The change in volume per atom and distance to the site's neighbours of 9 point defects in crystals that contain bismuth appear in the table that follows. They come from calculations with PBE, carried out in VASP 6.6.1.

```
crystal   crystal structure                      defect  change in volume (%)  mean distance to neighbours (Å)
Sr2ZnBi2               Ibam                      25% La                  −2.3                             3.39
CoBi3                  Pnma                    8.33% In                  −1.4                             2.81
BiSb                 P2_1/m                      25% Pb                  −1.2                             3.27
Bi                     R-3m                    6.25% Pb                  −0.8                             3.14
Ga2BiSb               I-42d  Sn-doped, cell of 32 atoms                  −0.7                             2.67
KBi2            cubic Laves  Sb-doped, cell of 24 atoms                  −0.7                             3.35
YBiO4              I4_1/amd  Pb-doped, cell of 24 atoms                   0.6                             2.41
Bi13O20                 I23  Te-doped, cell of 33 atoms                   1.5                             2.00
BiFeO3                  R3c  Cd-doped, cell of 30 atoms                   3.5                             2.30
```

As a general tendency, where the change in volume per atom is larger, the distance to the site's neighbours is smaller. This does not hold for every pair. Although the change in volume per atom of Sb-doped KBi2 (−0.7 %) is larger than that of CoBi3 with 8.33% In (−1.4 %), the distance to the site's neighbours of Sb-doped KBi2 is larger: 3.35 Å against 2.81 Å. Of the crystals listed, 3 contain oxygen. Their mean distance to the site's neighbours is 2.24 Å, against 3.10 Å for the others.